12 crystals of the CsCl type. Columns: transverse speed of sound, density and linear thermal expansion coefficient at 300 K. Values calculated with PBEsol, run in VASP 6.6.1.

| crystal | transverse speed of sound (km/s) | density (g/cm³) | linear thermal expansion at 300 K (×10⁻⁶/K) |
|---|---|---|---|
| VW | 2.26 | 13.74 | 6 |
| BeAu | 1.99 | 13.63 | 16 |
| TaV | 2.02 | 12.54 | 7 |
| HfBe | 2.64 | 10.54 | 7 |
| TiRu | 3.63 | 8.77 | 6 |
| AlRu | 3.79 | 8.07 | 8 |
| MgTl | 0.86 | 8.00 | 29 |
| ScPd | 2.42 | 7.21 | 13 |
| LaIn | 1.72 | 7.13 | 12 |
| YCu | 2.45 | 6.31 | 13 |
| CaCd | 2.10 | 4.71 | 20 |
| CsBr | 1.43 | 4.61 | 50 |

Of all entries, VW has the highest density and CsBr the lowest (13.74 g/cm³ and 4.61 g/cm³). Where the density is higher, the linear thermal expansion coefficient at 300 K is mostly smaller. Exception: BeAu has the higher density (13.63 g/cm³ vs 8.07 g/cm³ for AlRu), but its linear thermal expansion coefficient at 300 K is larger (16 ×10⁻⁶/K vs 8 ×10⁻⁶/K). MgTl against YCu is a further case. The density of MgTl is higher (8.00 g/cm³ against 6.31 g/cm³), while its linear thermal expansion coefficient at 300 K, at 29 ×10⁻⁶/K, is larger than the 13 ×10⁻⁶/K found for YCu.